### Calculated minimum direct gaps for crystals of space group C2/m

We calculated the minimum direct gaps of 10 crystals of space group C2/m with HSE06, using the unnamed plane-wave code. The results are listed below. Before the calculations, each structure was relaxed using PBE. The mean atomic mass is not a calculated result. It follows directly from the formula.

| crystal | mean atomic mass (u) | minimum direct gap (eV) |
|---|---|---|
| Pb6Te2SeS3 | 139 | 1.0 |
| Sr4TaAlO8 | 49 | 4.6 |
| Sr2SiN2Cl2 | 43 | 4.3 |
| Sr4NbAlO8 | 43 | 4.0 |
| Zn6GeO7 | 41 | 2.6 |
| Sr4VAlO8 | 40 | 2.5 |
| MgZn6O7 | 38 | 3.0 |
| HfTi3O8 | 38 | 3.4 |
| K2MgSnF6 | 34 | 4.0 |
| TiO2 | 27 | 4.5 |

Of all entries, Sr4TaAlO8 has the largest minimum direct gap (4.6 eV) and Pb6Te2SeS3 the smallest minimum direct gap (1.0 eV). No clear trend links the minimum direct gap to the mean atomic mass across these crystals. The minimum direct gap increases at every step of the series Sr4VAlO8 2.5 eV, Sr4NbAlO8 4.0 eV, Sr4TaAlO8 4.6 eV, where only one element changes down a group.